The table below gives the band gap and electron affinity of 7 films with (110) faces, all calculated with r2SCAN+D3(BJ) in GPAW 26.7.0. These calculations start from structures relaxed earlier with PBE.

```
crystal       crystal structure    film  band gap (eV)  electron affinity (eV)
BaO(110)              rock salt  11.9 Å           2.01                    0.76
LiI(110)              rock salt   4.3 Å           4.61                    1.79
AlN(110)            zinc blende   4.7 Å           2.07                    3.30
GaSb(110)           zinc blende   8.8 Å           0.75                    4.04
GaCuSe2(110)              I-42d  10.0 Å           1.17                    4.18
CuInS2(110)               I-42d   7.9 Å           0.87                    4.36
ZnGeP2(110)               I-42d   5.8 Å           0.48                    5.17
```

Of all the crystals here, ZnGeP2(110) has the largest electron affinity (5.17 eV) and BaO(110) the smallest (0.76 eV). In most cases a larger electron affinity goes with a smaller band gap, although there are exceptions. The trend breaks down for LiI(110) and BaO(110). Although LiI(110) has the larger electron affinity of the two (1.79 eV and 0.76 eV), its band gap is larger than that of BaO(110) (4.61 eV and 2.01 eV).